I calculated the Young's modulus and transverse speed of sound of 17 crystals that contain fluorine with PET-MAD-S 1.6 in UPET, and the table below lists the results.

| crystal | Young's modulus (GPa) | transverse speed of sound (km/s) |
|---|---|---|
| Na3AgF4 (Pm-3m) | 58.4 | 2.4 |
| AlGa3F12 (Im-3m) | 168.5 | 4.2 |
| LaLuF6 (P2/m) | 74.3 | 2.2 |
| BaSrZn2N2F2 (P4mm) | 70.8 | 2.1 |
| NaAgF2 (P4/mmm) | 38.8 | 1.7 |
| CsPbF3 (cubic perovskite) | 44.5 | 1.7 |
| LiMgAlF6 (P312) | 146.6 | 4.3 |
| CsSnF3 (cubic perovskite) | 51.6 | 2.0 |
| CsRbNaScF6 (P4/nmm) | 59.8 | 2.4 |
| AlF3 (ReO3 type) | 192.4 | 5.1 |
| BaMgCl2F2 (Cm) | 38.0 | 2.0 |
| CaPbF4 (P4/mmm) | 80.1 | 2.3 |
| BaSrF4 (Pmn2_1) | 61.5 | 2.1 |
| CaLiInF6 (P-31c) | 73.8 | 2.7 |
| NaTlGeF6 (F-43m) | 42.5 | 1.8 |
| Sr3PbF8 (C2/m) | 86.5 | 2.5 |
| AlAgPt2F12 (P-1) | 45.8 | 1.7 |

Of all rows, AlF3 shows the highest Young's modulus, at 192.4 GPa. The lowest Young's modulus belongs to BaMgCl2F2, at 38.0 GPa. Crystals with a higher transverse speed of sound mostly have a higher Young's modulus as well, though not in every case. BaMgCl2F2 and AlAgPt2F12 do not fit the trend: transverse speed of sound 2.0 km/s against 1.7 km/s, yet Young's modulus 38.0 GPa against 45.8 GPa, so the Young's modulus of BaMgCl2F2 is lower. Taking only the 4 crystals that contain aluminium, I get a mean Young's modulus of 138.3 GPa. The others give 60.0 GPa.